### Calculated surface energy and mean nearest-neighbour distance: films that contain lithium

Calculated surface energy and mean nearest-neighbour distance are given here for 10 films that contain lithium. The method is SevenNet-l3i5, and the program is SevenNet.

```
crystal,crystal structure,film,surface energy (J/m²),mean nearest-neighbour distance (Å)
LiSbO3(11-20),R-3,10.4 Å,1.160,1.9877
LiGaO2(001),I4_1/amd,8.5 Å,0.992,1.9893
Li2NbBiO6(11-20),R-3,7.8 Å,0.875,1.9602
LiGeBO4(100),I-4,4.6 Å,0.628,1.5407
LiCu2P2(100),I4/mmm,5.8 Å,0.621,2.3146
Li4Mg2GaAu(11-20),R3m,9.2 Å,0.490,2.7207
LiAuSn(11-20),P6_3/mmc,9.5 Å,0.432,2.7759
LiCl(110),rock salt,12.6 Å,0.303,2.4731
NaLiGa2Te4(100),I-4,10.1 Å,0.291,2.6737
LiNbS3(11-20),R3c,6.3 Å,0.194,2.3383
```

In most pairs of crystals, the one with the larger mean nearest-neighbour distance has the lower surface energy. The tendency fails for Li4Mg2GaAu(11-20) and LiNbS3(11-20). The mean nearest-neighbour distance is 2.7207 Å for Li4Mg2GaAu(11-20) and 2.3383 Å for LiNbS3(11-20). The surface energy is 0.490 J/m² for Li4Mg2GaAu(11-20) and 0.194 J/m² for LiNbS3(11-20), so that of Li4Mg2GaAu(11-20) is higher. At 2.7759 Å, LiAuSn(11-20) has the largest mean nearest-neighbour distance in the table. At the other end stands LiGeBO4(100), with 1.5407 Å.